**Crystals of the WC type: lattice parameter c and longitudinal speed of sound**

The table below lists the lattice parameter c and longitudinal speed of sound of 8 crystals of the WC type. All values were calculated with MACE-MPA-0 in MACE.

| crystal | c (Å) | longitudinal speed of sound (km/s) |
|---|---|---|
| TmSc | 5.342 | 3.5 |
| MoC | 2.854 | 8.0 |
| HfS | 3.438 | 5.4 |
| NiPd | 4.243 | 5.0 |
| ZrS | 3.465 | 7.5 |
| WC | 2.874 | 7.3 |
| CrC | 2.614 | 8.4 |
| MgAl | 4.851 | 6.0 |

There is a tendency in the table: where the lattice parameter c is larger, the longitudinal speed of sound is usually lower. It is a tendency, not a strict law, so some crystals may not follow it. ZrS does not follow this pattern. Its lattice parameter c of 3.465 Å is larger than the 3.438 Å of HfS, yet its longitudinal speed of sound, 7.5 km/s, is higher than that of HfS (5.4 km/s).